**The elastic constant C44 and bulk modulus of selected crystals of space group Fm-3m, as calculated**

This data set lists the elastic constant C44 and bulk modulus of 8 crystals of space group Fm-3m, all calculated with r2SCAN in GPAW.

```
crystal    C44 (GPa)  bulk modulus (GPa)
Cu7W            87.0               174.6
Cd6Mo           52.5                82.0
Cs2NaYCl6       10.7                22.3
K2PtCl6         12.1                18.9
Rb2PtCl6        11.5                16.8
K3Bi            15.4                14.0
Cs2PtCl6         8.7                13.1
Cs3Bi            9.8                10.4
```

The elastic constant C44 is highest for Cu7W, with 87.0 GPa, and lowest for Cs2PtCl6, with 8.7 GPa. In general, the bulk modulus follows the elastic constant C44: where the elastic constant C44 is higher, the bulk modulus is usually higher too. Set against Cs2NaYCl6, K3Bi breaks the pattern: with 15.4 GPa its elastic constant C44 is higher than the 10.7 GPa of Cs2NaYCl6, but with 14.0 GPa its bulk modulus is lower than the 22.3 GPa of Cs2NaYCl6. Averaged over the 4 crystals that contain chlorine, the elastic constant C44 is 10.8 GPa. For the remaining crystals the mean is 41.2 GPa.